### Crystals of space group Fmm2 that contain nitrogen and their calculated band gaps

Listed below are the calculated band gaps of 6 crystals of space group Fmm2 that contain nitrogen. The calculations were done with PBEsol in GPAW 26.7.0. All structures were taken from an earlier relaxation with PBE. The mean atomic mass in the table is not a result of the calculations. It follows directly from the chemical formula. Whether all of these crystals can be made is not something these calculations show, and some exist only on paper.

| crystal | band gap (eV) | mean atomic mass (u) |
|---|---|---|
| Al2GaBN4 | 2.745 | 23.82 |
| Al2Ga2PN3 | 1.061 | 33.30 |
| AlGaIn2N4 | 0.706 | 47.80 |
| K2Na2Pb2PN3 | 0.000 | 61.16 |
| K2Na2Pb2P3N | 0.000 | 64.55 |
| Ta2W2C3N | 0.000 | 97.45 |

In most cases, a higher mean atomic mass goes together with a smaller band gap. Averaged over the 3 crystals that contain gallium, the band gap is 1.504 eV. For the others, the mean is 0.000 eV.